The table below gives the minimum direct gaps of 13 crystals that contain titanium, calculated with mBJ in VASP 6.6.1. Prior to these calculations, all structures had been relaxed using r2SCAN. Mean atomic masses are included for reference. They are fixed by the composition and do not come from the calculations.

```
crystal     structure  minimum direct gap (eV)  mean atomic mass (u)
Sr2TiSnO6        I4/m                     3.91                    44
Y2Ti2O7         Fd-3m                     3.79                    35
ScTi2AgO6       I-42m                     1.95                    34
TiRuBi2O6        R-3m                     0.35                    66
Ba2ZrTiO6        Pmm2                     3.63                    51
Sr2ZrTiO6        Pmm2                     3.79                    41
TiAl2PbO6       I-42m                     1.39                    41
La2TiZnO6         R-3                     3.66                    49
Ba2HfTiO6        Pmm2                     3.56                    60
Ba2SrTi3O9       Amm2                     3.23                    43
Ba2HfTiO6       Fm-3m                     3.43                    60
SrTi2SnO6      P4/mmm                     1.94                    40
BaSr2Ti3O9       Cmmm                     2.99                    40
```

The minimum direct gap ranges from 0.35 eV for TiRuBi2O6 up to 3.91 eV for Sr2TiSnO6. In this table the mean atomic mass and the minimum direct gap vary without any obvious connection to one another.